## Computed degree of spin polarisation near the Fermi level, density of states near the Fermi level and net spin moment per atom for crystals of two elements

For 9 crystals of two elements, the degree of spin polarisation near the Fermi level, density of states near the Fermi level and net spin moment per atom come from calculations with PBE in GPAW 26.7.0. The table collects them. All structures come from an earlier relaxation with PBEsol.

```
crystal              degree of spin polarisation (%)  DOS within 0.2 eV of the Fermi level (states/eV per atom)  net moment per atom (μB)
FePt (CsCl type)                                  80                                                      1.309                     1.702
Co3Pd (Fm-3m)                                     74                                                      1.030                     1.411
Co3Pd (Pmmm)                                      72                                                      0.995                     1.374
Co2Cu (I4/mcm)                                    69                                                      1.078                     1.111
CoPt (P4/mmm)                                     63                                                      1.054                     1.093
HfFe2 (cubic Laves)                                2                                                      0.793                     0.988
Ni2Pt (P-3m1)                                     75                                                      1.516                     0.562
CoW5 (Cmmm)                                       17                                                      0.871                     0.281
VTe2 (CdI2 type)                                   2                                                      0.684                     0.228
```

Crystals with a higher degree of spin polarisation near the Fermi level mostly have a higher density of states near the Fermi level as well. Compare Co3Pd (Fm-3m) with Co2Cu. The degree of spin polarisation near the Fermi level is 74 % for Co3Pd (Fm-3m) and 69 % for Co2Cu. The density of states near the Fermi level is 1.030 states/eV per atom for Co3Pd (Fm-3m) and 1.078 states/eV per atom for Co2Cu, so it is lower for the crystal with the higher degree of spin polarisation near the Fermi level.